Volume per atom, formation energy and density of states near the Fermi level of 14 crystals that contain lead, from r2SCAN calculations in VASP.

| crystal | structure | volume per atom (Å³) | formation energy (eV/atom) | DOS within 0.2 eV of the Fermi level (states/eV per atom) |
|---|---|---|---|---|
| Si3Ge3Pb2C2 | R3m | 20.020 | 0.4999 | 0.2 |
| Si3Ge3PbC | P3m1 | 20.593 | 0.3059 | 0.1 |
| Nb6GaPb | Pm-3 | 18.162 | -0.0822 | 1.4 |
| Y3PbC | Pm-3m | 23.646 | -0.7704 | 0.5 |
| VPbNO2 | P4/mmm | 11.577 | -1.3538 | 0.3 |
| CdAg2Pb | F-43m | 21.690 | 0.1399 | 0.3 |
| Sr2PbO3 | Immm | 17.544 | -2.1857 | 0.1 |
| GeSn3Pb4 | P2 | 36.838 | 0.1449 | 0.2 |
| CuPbPF | P4/mmm | 18.850 | -0.6724 | 0.2 |
| Ga2Pb | CdI2 type | 23.648 | 0.1506 | 0.4 |
| GeSnPbC | Pmm2 | 23.451 | 0.7827 | 0.2 |
| SrAl2PbO6 | P4/mmm | 10.733 | -2.4702 | 0.5 |
| GePb4C3 | Amm2 | 21.935 | 1.2264 | 0.2 |
| SrIr2PbO6 | P-6m2 | 13.684 | -1.2839 | 0.5 |

Volume per atom is largest for GeSn3Pb4 (36.838 Å³) and smallest for SrAl2PbO6 (10.733 Å³). On the whole, the larger the volume per atom, the higher the formation energy.

Y3PbC and Si3Ge3Pb2C2 go against this. Y3PbC has the larger volume per atom (23.646 Å³ against 20.020 Å³) but a lower formation energy (-0.7704 eV/atom against 0.4999 eV/atom). For the 4 crystals that contain oxygen, the mean volume per atom is 13.384 Å³, compared with 22.883 Å³ for the rest. Despite close volume per atom values of 23.646 Å³ and 23.451 Å³, Y3PbC and GeSnPbC differ clearly in formation energy: -0.7704 eV/atom and 0.7827 eV/atom. Some of these crystals exist only on paper, and calculations of this kind cannot tell whether they can be made.